# Density and mean nearest-neighbour distance, computed for crystals of two elements

We calculated density and mean nearest-neighbour distance for 11 crystals of two elements with PBEsol, using VASP, and put the results in the table below.

```
crystal  structure  density (g/cm³)  mean nearest-neighbour distance (Å)
LiMg2        P-6m2            1.436                               3.0683
CrGe     NiAs type            7.872                               2.4631
SrSi2         Pnma            3.233                               2.6694
WSb2        I4/mcm           11.500                               2.8584
TiCd     CsCl type            7.396                               2.8592
GdAs      P6_3/mmc            6.372                               2.8450
Nb2As3        C2/m            7.343                               2.5654
Ca2N          R-3m            2.242                               2.4047
Cu3Pd         Pmmm           10.090                               2.5297
AgPt        P4/nmm           16.037                               2.7704
Si6Sn5        C2/c            5.389                               2.5857
```

Between density and mean nearest-neighbour distance there's no clear relation in this table. The highest density in the table belongs to AgPt, at 16.037 g/cm³, and the lowest to LiMg2, at 1.436 g/cm³.